A comparison of mean nearest-neighbour distance and surface energy among films that contain zirconium

The table below lists the mean nearest-neighbour distance and surface energy of 16 films that contain zirconium, calculated with PBEsol in GPAW.

```
crystal         crystal structure    film  mean nearest-neighbour distance (Å)  surface energy (J/m²)
SrZrBi2(11-20)               R-3m   8.6 Å                                2.986                   0.74
LiZr(100)                  P4/nmm   4.5 Å                                2.949                   1.31
ScZrGa2(110)                 Pmmm   4.8 Å                                2.863                   1.50
ZrGa2(010)                   Cmmm  12.8 Å                                2.774                   1.38
Zr2Si(101)                 I4/mcm   6.2 Å                                2.703                   2.19
ZrSiSe(001)                P4/nmm  16.7 Å                                2.687                   0.29
ZrAs2(001)                   Pnma   4.5 Å                                2.622                   1.24
ZrSi(001)                    Pnma   5.3 Å                                2.554                   2.50
Zr2Fe(101)                 I4/mcm   6.3 Å                                2.496                   2.05
ZrBeSi(11-20)            P6_3/mmc   5.6 Å                                2.356                   2.51
ZrCo2Si2(100)              I4/mmm   7.4 Å                                2.327                   2.89
ZrVC2(110)                 P4/mmm   6.7 Å                                2.117                   1.26
ZrHfO4(010)                P2_1/m   7.1 Å                                2.008                   1.16
ZrO2(001)                  P2_1/c   7.8 Å                                1.987                   1.46
ZrSiC2(10-10)              P6_3mc  14.2 Å                                1.943                   1.05
ZrTiO4(100)                Pmn2_1   5.8 Å                                1.840                   0.38
```

Knowing the surface energy of a crystal in this set tells us little about its mean nearest-neighbour distance. For the other crystals the mean surface energy is 1.25 J/m², whereas the 6 crystals that contain silicon average 1.91 J/m². ZrCo2Si2(100) has the highest surface energy in the set, at 2.89 J/m², while the lowest surface energy belongs to ZrSiSe(001), at 0.29 J/m².